Calculations with PBE in GPAW 26.7.0 gave the effective electron mass and minimum direct gap of the 8 crystals that contain sulfur shown below. Prior to the calculations, each structure was relaxed using LDA. The mean atomic mass follows directly from each formula and is not a calculated quantity. It should be kept in mind that such calculations do not establish whether these crystals can all be made. Some exist only on paper.

| crystal | structure | electron mass (mₑ) | minimum direct gap (eV) | mean atomic mass (u) |
|---|---|---|---|---|
| ZrTiCd2S2O4 | I4mm | 0.360 | 1.01 | 49.2 |
| Cs2RbTaS8 | I-42m | 0.786 | 1.18 | 65.7 |
| Zn4SeS3 | P3m1 | 0.168 | 1.83 | 54.6 |
| AlInS3 | P6_3/mmc | 0.157 | 1.31 | 47.6 |
| MgHgS2 | R3m | 0.126 | 0.93 | 72.3 |
| AgAuHgSiS4 | I-4 | 0.088 | 0.31 | 82.7 |
| ZrSnS4 | Imma | 0.497 | 0.41 | 56.4 |
| Sn4Se3S5 | R3m | 0.333 | 0.62 | 72.7 |

Where the minimum direct gap is larger, the mean atomic mass is mostly lower. An exception is MgHgS2. With a larger minimum direct gap than ZrSnS4 (0.93 eV and 0.41 eV), it has the higher mean atomic mass (72.3 u and 56.4 u). At the two ends of the range in minimum direct gap stand Zn4SeS3, with 1.83 eV, and AgAuHgSiS4, with 0.31 eV.